This entry records the minimum direct gaps of 8 crystals that contain yttrium. The values came from LDA calculations run in SIESTA. Structures used here came from an earlier relaxation with PBEsol. Unlike the other columns, the mean atomic mass followed directly from the formula.

```
crystal	mean atomic mass (u)	minimum direct gap (eV)
YScO3 (C2/m)	36.37	3.76
YTaO4 (C2/c)	55.64	3.96
YAgTe2 (P-42_1m)	112.99	0.86
Y2Si2O7 (P2_1/m)	31.45	5.34
Y3ScO6 (R3)	40.77	4.58
YSbSe3 (Cc)	89.52	0.62
Y2Hf2O7 (C2/m)	58.80	4.45
YAlSe3 (R32)	70.56	1.14
```

A larger minimum direct gap tended to go with a lower mean atomic mass in this table. Y2Hf2O7 and YScO3 were one exception. Although Y2Hf2O7 had the larger minimum direct gap (4.45 eV, against 3.76 eV for YScO3), its mean atomic mass of 58.80 u was higher than the 36.37 u of YScO3. The mean minimum direct gap was 4.42 eV among the 5 crystals that contain oxygen and 0.87 eV among the rest.